# Crystals with the rock-salt structure that contain sulfur: bulk modulus and volume per atom from calculations

What you see in the table are the bulk modulus and volume per atom of 7 crystals with the rock-salt structure that contain sulfur, calculated with optB88-vdW using CP2K. We didn't compute the mean atomic mass. It is set by the formula of each crystal.

| crystal | mean atomic mass (u) | bulk modulus (GPa) | volume per atom (Å³) |
|---|---|---|---|
| LuS | 104 | 113 | 19.3 |
| LaS | 85 | 85 | 25.6 |
| YS | 60 | 100 | 20.9 |
| GeS | 52 | 62 | 20.9 |
| ZnS | 49 | 88 | 16.8 |
| CaS | 36 | 61 | 23.1 |
| MgS | 28 | 75 | 18.0 |

The bulk modulus is highest for LuS (113 GPa) and lowest for CaS (61 GPa). If you sort by mean atomic mass, the bulk modulus tends to climb along with it. It is a tendency, not a strict rule. Not every pair fits. For LaS the mean atomic mass is 85 u and for YS it is 60 u, so LaS is ahead there. Its bulk modulus, however, is lower: 85 GPa for LaS, 100 GPa for YS.